We calculate the densities of states near the Fermi level of 9 crystals that contain silver with PBE+SOC, running SIESTA 5.4.2, and collect the results in this table. The crystal structures come from an earlier relaxation with PBE. The mean atomic mass does not come from the calculations. It follows directly from the formula.

| crystal | mean atomic mass (u) | DOS within 0.2 eV of the Fermi level (states/eV per atom) |
|---|---|---|
| CuAg2Sb (Pmm2) | 100.26 | 0.25 |
| Ag3Hg3Sn2 (Pmm2) | 145.35 | 0.39 |
| Ag2I3 (R-3c) | 119.29 | 1.07 |
| InCdAgSb2 (Cmc2_1) | 115.72 | 0.36 |
| CuAg2Sn (Pmm2) | 99.50 | 0.27 |
| InCuAg2 (Pmm2) | 98.53 | 0.34 |
| Ag2Cl3 (R-3c) | 64.42 | 1.14 |
| CuAg2Bi (Pmm2) | 122.07 | 0.34 |
| Ag2PdSn (Pm) | 110.22 | 0.39 |

- The density of states near the Fermi level ranges from 0.25 states/eV per atom for CuAg2Sb to 1.14 states/eV per atom for Ag2Cl3.
- In these data, the mean atomic mass does not follow the density of states near the Fermi level in any clear way.
- The 4 crystals that contain copper have a mean density of states near the Fermi level of 0.30 states/eV per atom. The others average 0.67 states/eV per atom.